## Table of band gaps for crystals that contain zinc

For 18 crystals that contain zinc I calculated the band gaps with SCAN+rVV10, using VASP, and collected the results below. Structures: relaxed earlier with r2SCAN, then used as they were. Mean atomic mass is listed for reference. It follows from the formula.

| crystal | mean atomic mass (u) | band gap (eV) |
|---|---|---|
| ZnCdTe2 (Pmn2_1) | 108.2 | 1.11 |
| ZnCu2GeTe4 (Ama2) | 96.9 | 0.00 |
| ZnCu2GeTe4 (I-4) | 96.9 | 0.00 |
| ZnCu2GeTe4 (Aem2) | 96.9 | 0.00 |
| ZnCu2PbSe4 (I-42m) | 89.4 | 0.00 |
| ZrZnCu2Se4 (I-42m) | 74.9 | 0.98 |
| TiZnCu2Se4 (I-42m) | 69.5 | 0.59 |
| Zn3Ga3Sb2AsS3 (Cm) | 68.3 | 0.48 |
| ZnIn4P4S (R3m) | 68.1 | 0.88 |
| Zn3Ga3SbAs2S3 (Cm) | 64.4 | 0.90 |
| ZnGaAsS (R3m) | 60.5 | 1.30 |
| ZnPdO2 (R-3m) | 50.9 | 0.00 |
| ZnMoN2 (P3m1) | 47.3 | 0.00 |
| ZnMoN2 (P6_3/mmc) | 47.3 | 0.43 |
| ZnMoN2 (P-3m1) | 47.3 | 0.00 |
| ZnMoN2 (P-6m2) | 47.3 | 0.00 |
| Zn2SiSnO6 (R3) | 37.4 | 2.75 |
| Mg4ZnO5 (I4/mmm) | 24.3 | 3.40 |

For the 3 crystals that contain oxygen, the band gap averages 2.05 eV. The others average 0.44 eV. Sorting by band gap tells little about mean atomic mass. The two look unrelated in this set.